Films with (001) faces: electron affinity, minimum direct gap and ionisation energy

The values of electron affinity, minimum direct gap and ionisation energy shown here for 9 films with (001) faces were obtained from calculations with LDA, run in VASP. The crystal structures used here had been relaxed beforehand with r2SCAN.

| crystal | crystal structure | film | electron affinity (eV) | minimum direct gap (eV) | ionisation energy (eV) |
|---|---|---|---|---|---|
| BaWO4(001) | I4_1/a | 12.5 Å | 2.767 | 4.43 | 7.195 |
| CsI3(001) | Pnma | 15.1 Å | 4.269 | 1.89 | 6.138 |
| CaZnF4(001) | I4_1/a | 11.0 Å | 3.761 | 4.89 | 8.632 |
| CsReO4(001) | I4_1/amd | 7.3 Å | 3.319 | 4.29 | 7.578 |
| SrS(001) | rock salt | 12.0 Å | 2.445 | 2.33 | 4.776 |
| Al4GeO8(001) | C2/m | 7.6 Å | 5.002 | 1.89 | 6.884 |
| AgCl(001) | – | 11 Å, Ag at the surface | 4.994 | 2.03 | 5.856 |
| GaAs(001) | Pa-3 | 6.9 Å | 4.216 | 1.43 | 5.453 |
| CuAgCl2(001) | – | 11 Å, Cu at the surface | 5.274 | 0.85 | 5.606 |

Among these crystals, CaZnF4(001) has the highest ionisation energy, 8.632 eV, and SrS(001) has the lowest, 4.776 eV. As a rule, though not without exceptions, the ionisation energy is higher for crystals whose minimum direct gap is larger.

A departure from this pattern is seen for SrS(001) and CsI3(001). Their minimum direct gaps are 2.33 eV and 1.89 eV, so SrS(001) has the larger minimum direct gap, but the ionisation energies are 4.776 eV and 6.138 eV, so the ionisation energy of SrS(001) is lower. Of the crystals in the table, 3 contain oxygen. Their mean ionisation energy is 7.219 eV, against 6.077 eV for the others.